Table of lattice parameter c and band gap for crystals of space group R-3c that contain hydrogen

This table collects calculated lattice parameter c and band gap for 6 crystals of space group R-3c that contain hydrogen, obtained with PBE in VASP 6.6.1.

| crystal | c (Å) | band gap (eV) |
|---|---|---|
| RuH3 | 9.4452 | 0.00 |
| CoH3 | 10.0034 | 0.00 |
| RhH3 | 10.7658 | 0.16 |
| IrH3 | 10.8545 | 0.70 |
| AlH3 | 11.8328 | 2.18 |
| TaHO3 | 14.4324 | 2.42 |

The series CoH3 0.00 eV, RhH3 0.16 eV, IrH3 0.70 eV shows a band gap that rises with every step down the group. A larger band gap mostly goes with a larger lattice parameter c in this table. With PBE, calculated band gaps are usually too small compared with measurement.